# Work function and density of states near the Fermi level for a set of films with (110) faces

Below are work function and density of states near the Fermi level for 8 films with (110) faces, as obtained from calculations with PBEsol+D3 in GPAW 26.7.0. All structures were first relaxed with PBEsol and then used as input.

| crystal | crystal structure | film | work function (eV) | DOS within 0.2 eV of the Fermi level (states/eV per atom) |
|---|---|---|---|---|
| Ca2MgHg(110) | – | 10 Å, Mg at the surface | 3.29 | 0.80 |
| Ca2ZnHg(110) | – | 10 Å, Zn at the surface | 3.13 | 0.79 |
| Ca2CdHg(110) | – | 10 Å, Cd at the surface | 3.30 | 0.76 |
| CaHg(110) | – | 10 Å, Hg at the surface | 3.28 | 0.75 |
| Li3Cd(110) | Fm-3m | 9.3 Å | 3.34 | 0.56 |
| SrSi2(110) | I4_1/amd | 7.8 Å | 3.37 | 0.47 |
| MgAg(110) | CsCl type | 9.3 Å | 4.04 | 0.32 |
| BeAlB(110) | – | 9 Å, Al at the surface | 4.60 | 0.11 |

The density of states near the Fermi level ranges from 0.11 states/eV per atom for BeAlB(110) to 0.80 states/eV per atom for Ca2MgHg(110). The data show a tendency for density of states near the Fermi level to decrease as work function increases: entries with a larger work function mostly have a lower density of states near the Fermi level. Ca2MgHg(110) and Ca2ZnHg(110) do not follow this tendency. Ca2MgHg(110) has the larger work function (3.29 eV against 3.13 eV), but its density of states near the Fermi level is higher (0.80 states/eV per atom against 0.79 states/eV per atom).